**A table of electron affinity, ionisation energy and minimum direct gap for films with (010) faces**

This table summarizes electron affinity, ionisation energy and minimum direct gap of 10 films with (010) faces, as computed at the PBE+D4 level with CP2K. Prior to these calculations, the geometries were relaxed using PBEsol.

| crystal | crystal structure | film | electron affinity (eV) | ionisation energy (eV) | minimum direct gap (eV) |
|---|---|---|---|---|---|
| LaSi(010) | Pnma | 4.0 Å | 2.3 | 2.49 | 0.311 |
| Al2InAs2P(010) | Cm | 4.1 Å | 3.6 | 5.50 | 2.007 |
| AlGa3Sb4(010) | Cm | 8.7 Å | 4.0 | 4.57 | 1.064 |
| KLaC2O6(010) | Cm | 10.4 Å | 1.8 | 6.21 | 4.419 |
| Au2S3(010) | Fdd2 | 3.5 Å | 3.8 | 5.33 | 1.974 |
| Si2N2O(010) | Cmc2_1 | 5.5 Å | 3.8 | 6.39 | 2.784 |
| BaGa2As2(010) | P2_1/c | 19.7 Å | 2.7 | 3.52 | 0.866 |
| CsCNO(010) | Pnma | 9.6 Å | 1.0 | 5.46 | 4.512 |
| Al2In3As4N(010) | R3m | 6.0 Å | 4.6 | 5.02 | 0.462 |
| Cs2BrClO6(010) | Cm | 12.8 Å | 2.4 | 6.47 | 4.101 |

We find the smallest minimum direct gap for LaSi(010), 0.311 eV, and the largest for CsCNO(010), 4.512 eV. The data show a tendency for ionisation energy to be higher where minimum direct gap is larger. Compared with Si2N2O(010), CsCNO(010) has a larger minimum direct gap (4.512 eV versus 2.784 eV) and yet a lower ionisation energy (5.46 eV versus 6.39 eV).